Computed effective hole mass and refractive index for crystals of two elements

This table covers 16 crystals of two elements. For each it gives effective hole mass and refractive index, as calculated with PBE using VASP.

```
crystal	hole mass (mₑ)	long-wavelength refractive index
AlAs (zinc blende)	0.23	3.1
YbSe (rock salt)	0.34	2.4
MgSe (rock salt)	0.35	2.6
ZnS (zinc blende)	0.36	2.4
ZnS (P6_3mc)	0.40	2.4
CaSe (rock salt)	0.40	2.4
SrSe (rock salt)	0.43	2.3
MgTe (rock salt)	0.45	3.0
CaS (rock salt)	0.51	2.2
MgSe (P6_3mc)	0.56	2.2
LiBr (rock salt)	1.10	1.8
TlI (zinc blende)	1.24	1.9
TlCl (zinc blende)	1.73	1.7
SrC2 (C2/c)	2.85	1.9
MgF2 (rutile)	3.07	1.4
Al2O3 (C2/m)	4.45	1.8
```

At 4.45 mₑ, the effective hole mass of Al2O3 is the largest here. The effective hole mass of AlAs, 0.23 mₑ, is the smallest. A higher refractive index goes with a smaller effective hole mass in most cases here. Not every pair fits. For MgTe the refractive index is 3.0, for YbSe it is 2.4, so MgTe has the higher refractive index. Its effective hole mass, 0.45 mₑ, is still larger than that of YbSe, 0.34 mₑ. SrC2 and LiBr likewise do not follow the tendency. With 1.9, the refractive index of SrC2 is higher than the 1.8 of LiBr. Its effective hole mass of 2.85 mₑ is nonetheless larger than 1.10 mₑ.